# Density and volume per atom of crystals that contain silicon

The 8 crystals that contain silicon in this table are compared by density and volume per atom. The calculations used PBE and were run in the unnamed code. The mean atomic mass is obtained from the formula alone and is not an outcome of the calculations.

```
crystal  structure  density (g/cm³)  mean atomic mass (u)  volume per atom (Å³)
Si3BTe2     P4/mmm            3.841                 58.38                 25.24
SiSe4       P4/mmm            3.306                 68.79                 34.56
Si3F2        P-3m1            1.693                 24.45                 23.98
Si4Se3          R3            3.391                 49.89                 24.43
Si3Sn4       P-43m            4.418                 79.87                 30.02
Si2Ge          R3m            3.510                 42.93                 20.31
FeSi        P6/mmm            5.356                 41.97                 13.01
SiGe7        P-43m            4.802                 67.06                 23.19
```

As a rule, a higher mean atomic mass goes with a larger volume per atom, though not in every case. Si2Ge and Si3F2 run against this tendency. Although the mean atomic mass of Si2Ge is higher, 42.93 u as against 24.45 u, its volume per atom (20.31 Å³) is smaller than that of Si3F2 (23.98 Å³). A further case is given by SiGe7, whose mean atomic mass is 67.06 u and thus higher than that of Si4Se3 (49.89 u). Its volume per atom, however, is smaller: 23.19 Å³ for SiGe7 against 24.43 Å³ for Si4Se3.